Calculations with RPBE in the unnamed plane-wave code gave the density, formation energy and lattice parameter a of the 7 crystals of space group Pm-3m shown below. The column of mean atomic mass derives from composition alone.

```json
[
  {"crystal": "Ni3RuSi8", "density (g/cm³)": 4.9, "formation energy (eV/atom)": -0.34, "a (Å)": 5.525, "mean atomic mass (u)": 42},
  {"crystal": "Li8Te3O", "density (g/cm³)": 3.2, "formation energy (eV/atom)": -1.04, "a (Å)": 6.169, "mean atomic mass (u)": 38},
  {"crystal": "Mg3GaP", "density (g/cm³)": 2.4, "formation energy (eV/atom)": -0.05, "a (Å)": 4.934, "mean atomic mass (u)": 35},
  {"crystal": "Mg3GaN", "density (g/cm³)": 3.2, "formation energy (eV/atom)": -0.30, "a (Å)": 4.344, "mean atomic mass (u)": 31},
  {"crystal": "Mg3GaC", "density (g/cm³)": 2.9, "formation energy (eV/atom)": 0.11, "a (Å)": 4.457, "mean atomic mass (u)": 31},
  {"crystal": "Li8Se3O", "density (g/cm³)": 2.7, "formation energy (eV/atom)": -1.24, "a (Å)": 5.773, "mean atomic mass (u)": 26},
  {"crystal": "Li8S3O", "density (g/cm³)": 1.6, "formation energy (eV/atom)": -1.33, "a (Å)": 5.536, "mean atomic mass (u)": 14}
]
```

- A higher formation energy generally goes with a smaller lattice parameter a.
- Li8Te3O and Li8S3O depart from this. Li8Te3O has the higher formation energy (−1.04 eV/atom against −1.33 eV/atom), yet its lattice parameter a is larger (6.169 Å against 5.536 Å).
- Crystals that contain oxygen, 3 in number, show a mean formation energy of −1.20 eV/atom, while the others show −0.15 eV/atom.